Results for crystals that contain arsenic, transverse speed of sound and volume per atom

Here are calculated values for 9 crystals that contain arsenic, covering transverse speed of sound and volume per atom, obtained with PBEsol using the unnamed code.

| crystal | transverse speed of sound (km/s) | volume per atom (Å³) |
|---|---|---|
| K4CdAsP (R3m) | 1.83 | 36.243 |
| Th4As3PTe4 (I-42m) | 2.12 | 26.156 |
| Al2In2BiAs3 (Amm2) | 2.21 | 27.494 |
| Th3ScAs4 (Pm-3m) | 2.42 | 25.259 |
| Ga2In3As3P2 (R3m) | 2.53 | 24.863 |
| Cd2SiGeAsP3 (P1) | 2.80 | 22.161 |
| V4Fe4BiAs3 (P-43m) | 3.00 | 14.217 |
| Al3Ga5As4P4 (Cm) | 3.32 | 21.453 |
| KAsO2 (R-3m) | 3.42 | 14.074 |

K4CdAsP has the largest volume per atom in the table at 36.243 Å³, while KAsO2 has the smallest at 14.074 Å³. The transverse speed of sound and the volume per atom broadly run against each other here: where the first is higher, the second is usually smaller. This does not hold for Al2In2BiAs3 and Th4As3PTe4: the transverse speed of sound of Al2In2BiAs3 is higher (2.21 km/s compared with 2.12 km/s), but its volume per atom is larger, 27.494 Å³ against 26.156 Å³.